### Crystals that contain silicon: band gaps

For 12 crystals that contain silicon, the band gaps listed here come from calculations with GLLB-SC, carried out in GPAW. Before these calculations, the crystal structures had been relaxed with a different method, PBE. The mean atomic mass listed in the table is not a result of the calculations. It follows directly from the chemical formula.

| crystal | mean atomic mass (u) | band gap (eV) |
|---|---|---|
| ZrSi3O8 (P3) | 25.29 | 8.897 |
| SiS2 (I-42d) | 30.74 | 5.515 |
| BaSiN2 (Cmce) | 48.36 | 5.497 |
| SnSiO4 (I4_1/amd) | 35.13 | 4.288 |
| Hf3Si3N8 (P-6) | 52.27 | 4.226 |
| Ge2SiN4 (I-42d) | 32.77 | 3.756 |
| Si7SnC8 (Cm) | 25.71 | 2.843 |
| SiPbO3 (R32) | 56.66 | 2.258 |
| Si5Ge (Imm2) | 35.51 | 1.024 |
| SiSn (zinc blende) | 73.40 | 0.891 |
| Si2Sn (C2/m) | 58.29 | 0.619 |
| Si7Ge9 (P3m1) | 53.14 | 0.416 |

The band gap and the mean atomic mass tend to pull in opposite directions: where the band gap is larger, the mean atomic mass is usually lower. BaSiN2 and Si7SnC8 go against the tendency: BaSiN2 has the larger band gap of the two (5.497 eV against 2.843 eV), while its mean atomic mass is higher (48.36 u against 25.71 u). A mean band gap of 5.148 eV for the 3 crystals that contain oxygen stands against 2.754 eV for all the others.